### Crystals that contain niobium: calculated bulk modulus, volume per atom and density of states near the Fermi level

This table holds the bulk modulus, volume per atom and density of states near the Fermi level that I calculated for 12 crystals that contain niobium. The calculations were done with PBEsol in the unnamed plane-wave code.

| crystal | structure | bulk modulus (GPa) | volume per atom (Å³) | DOS within 0.2 eV of the Fermi level (states/eV per atom) |
|---|---|---|---|---|
| Ti3NbN4 | P4/mmm | 309.01 | 9.6 | 0.406 |
| Nb2WCN2 | P-6m2 | 338.85 | 10.6 | 0.269 |
| NbCrC2 | P4/mmm | 277.04 | 9.9 | 0.643 |
| TaNbW2 | Heusler | 258.95 | 16.5 | 0.680 |
| NbCu6Mo | P4/mmm | 192.48 | 12.7 | 0.424 |
| NbWC | P3m1 | 282.07 | 13.0 | 0.356 |
| NbMoSi | P3m1 | 181.23 | 16.1 | 0.649 |
| TiNbN2 | P4/mmm | 318.16 | 10.0 | 0.431 |
| TaNbW2 | Cmm2 | 252.91 | 16.5 | 0.656 |
| TiNbC2 | P4/mmm | 296.23 | 10.5 | 0.317 |
| NbPt3 | Cu3Au type | 278.87 | 15.4 | 1.341 |
| Nb2MoCN2 | P-6m2 | 333.32 | 10.6 | 0.309 |

On the whole, a higher density of states near the Fermi level goes with a lower bulk modulus in this table. An exception is NbPt3: its density of states near the Fermi level (1.341 states/eV per atom) is higher than that of NbCu6Mo (0.424 states/eV per atom), yet its bulk modulus (278.87 GPa) is higher than that of NbCu6Mo (192.48 GPa). I also find the tendency broken by TiNbN2 and NbWC. The density of states near the Fermi level of TiNbN2 is higher, 0.431 states/eV per atom compared with 0.356 states/eV per atom, but its bulk modulus of 318.16 GPa is higher than the 282.07 GPa of NbWC. The largest value of density of states near the Fermi level in this set, 1.341 states/eV per atom, is that of NbPt3. The smallest, 0.269 states/eV per atom, is that of Nb2WCN2. I separated the 4 crystals that contain nitrogen from the rest. Their mean density of states near the Fermi level is 0.354 states/eV per atom, that of the rest 0.633 states/eV per atom. Although the density of states near the Fermi level of NbMoSi (0.649 states/eV per atom) is close to that of TaNbW2 (Cmm2) (0.656 states/eV per atom), their bulk moduli differ clearly, at 181.23 GPa and 252.91 GPa.